Listed here are 14 crystals that contain potassium together with their band gap and maximum zone-centre phonon frequency without LO shift, which were computed with PBE using Quantum ESPRESSO 7.5. The column of mean atomic masses is taken from the formulas and does not come from the calculations.

```
crystal,structure,band gap (eV),"max. phonon at Γ, no LO shift (cm⁻¹)",mean atomic mass (u)
KMgH3,cubic perovskite,2.5,1161.1,13.29
KCuH3,I4/mcm,0.0,1540.4,21.13
KMgF3,cubic perovskite,7.0,427.7,24.08
K2NaAlF6,Fm-3m,6.8,551.9,24.22
KNaTiF6,F-43m,4.8,585.5,24.88
KNbH3,cubic perovskite,0.0,1313.3,27.01
KNbF6,P4_2/mcm,5.5,658.6,30.75
KNaCl2,R-3m,5.0,177.9,33.25
KNaCl2,P-3m1,4.9,196.2,33.25
KInF4,I-4m2,4.0,492.2,38.32
KScPBr,R3m,2.1,295.6,48.73
K2CaIN,P4/mmm,0.0,366.9,51.84
K2Mg2BiSb,P4mm,0.8,249.7,76.26
K5AuSb2,R-3m,0.8,159.7,79.50
```

At one end of the range stands KCuH3, whose maximum zone-centre phonon frequency without LO shift of 1540.4 cm⁻¹ is the highest in the table, and at the other end K5AuSb2, with 159.7 cm⁻¹. In general, a higher mean atomic mass goes along with a lower maximum zone-centre phonon frequency without LO shift in this set. The tendency does not hold for every pair. KNbF6 has the higher mean atomic mass (30.75 u against 24.08 u for KMgF3), yet its maximum zone-centre phonon frequency without LO shift of 658.6 cm⁻¹ is higher than that of KMgF3, at 427.7 cm⁻¹. Taken separately, the 3 crystals that contain hydrogen average 1338.3 cm⁻¹ in maximum zone-centre phonon frequency without LO shift, and the rest average 378.4 cm⁻¹.